# Crystals of space group P3m1: formation energy and bulk modulus

The table lists the formation energy and bulk modulus of 14 crystals of space group P3m1, calculated with PET-OMat-S+D3(BJ) in UPET.

\begin{tabular}{lrr}
\hline
crystal & formation energy (eV/atom) & bulk modulus (GPa) \\
\hline
In8Te4Se3S & -0.378 & 27 \\
ScInSe3 & -1.084 & 37 \\
Ga4TeSe3 & -0.476 & 30 \\
Pt4SeS7 & -0.473 & 63 \\
ScGaInN3 & -0.686 & 193 \\
ZnCdNCl & -0.195 & 47 \\
ZrHf2Se2S4 & -1.578 & 41 \\
Bi2TeSe & -0.252 & 42 \\
Ga5InAs3P3 & -0.299 & 69 \\
AlGa2InTe4 & -0.291 & 27 \\
BeCd2Te2Se & -0.369 & 48 \\
Al2GaSb2P & -0.162 & 60 \\
Zr3HfSe7S & -1.385 & 41 \\
LuY2Ni3Sb3 & -0.935 & 106 \\
\hline
\end{tabular}

Across these crystals, the bulk modulus does not follow the formation energy in any clear way. Averaged over the 8 crystals that contain selenium, the bulk modulus is 41 GPa. Averaged over the others, it is 84 GPa.